### Films with (010) faces that contain silicon: mean nearest-neighbour distance and density of states near the Fermi level

The table lists the mean nearest-neighbour distance and density of states near the Fermi level of 6 films with (010) faces that contain silicon. The values were calculated with LDA in CP2K 2026.2.

| crystal | crystal structure | film | mean nearest-neighbour distance (Å) | DOS within 0.2 eV of the Fermi level (states/eV per atom) |
|---|---|---|---|---|
| TiSi(010) | Cmmm | 10.3 Å | 2.5968 | 0.709 |
| ZrTiSi2(010) | P2_1/m | 5.6 Å | 2.4665 | 0.522 |
| Ti5Al2Si3(010) | – | 9 Å, Al at the surface | 2.4644 | 0.819 |
| ZrNiSi2(010) | Pmn2_1 | 11.3 Å | 2.3954 | 0.473 |
| Ni2SiGe(010) | P2_1/m | 8.4 Å | 2.2416 | 0.399 |
| Ti5Si3C2(010) | – | 9 Å, C at the surface | 2.1078 | 0.500 |

Among these crystals, the density of states near the Fermi level is highest for Ti5Al2Si3(010) and lowest for Ni2SiGe(010). The values are 0.819 states/eV per atom and 0.399 states/eV per atom. The mean nearest-neighbour distance and the density of states near the Fermi level tend to rise together. A larger mean nearest-neighbour distance usually goes with a higher density of states near the Fermi level. The tendency does not hold for TiSi(010) and Ti5Al2Si3(010). The mean nearest-neighbour distance of TiSi(010) is larger: 2.5968 Å against 2.4644 Å. But its density of states near the Fermi level is lower: 0.709 states/eV per atom against 0.819 states/eV per atom.